Listed below are the volume per atom and static permittivity of 7 crystals that contain oxygen. All values were obtained from calculations with PBEsol in VASP.

| crystal | volume per atom (Å³) | static relative permittivity |
|---|---|---|
| Ba2SrWO6 (R-3) | 15.603 | 31 |
| ScTaO4 (P2/c) | 11.598 | 23 |
| LaMg2SbO6 (R-3) | 12.892 | 16 |
| MgZnTe2O8 (P2) | 11.150 | 12 |
| TiSn2O6 (C2) | 12.829 | 11 |
| CaMgAl4O8 (F-43m) | 10.182 | 9 |
| B2O3 (P3_121) | 9.115 | 6 |

The smallest volume per atom is obtained for B2O3, with 9.115 Å³, and the largest for Ba2SrWO6, with 15.603 Å³. Crystals with a larger volume per atom mostly have a higher static permittivity as well. This does not hold for LaMg2SbO6 and ScTaO4. The volume per atom of LaMg2SbO6 is larger (12.892 Å³ against 11.598 Å³), but its static permittivity is lower (16 against 23). Calculations of this kind do not show whether all of these crystals can be made, and some of them exist only on paper.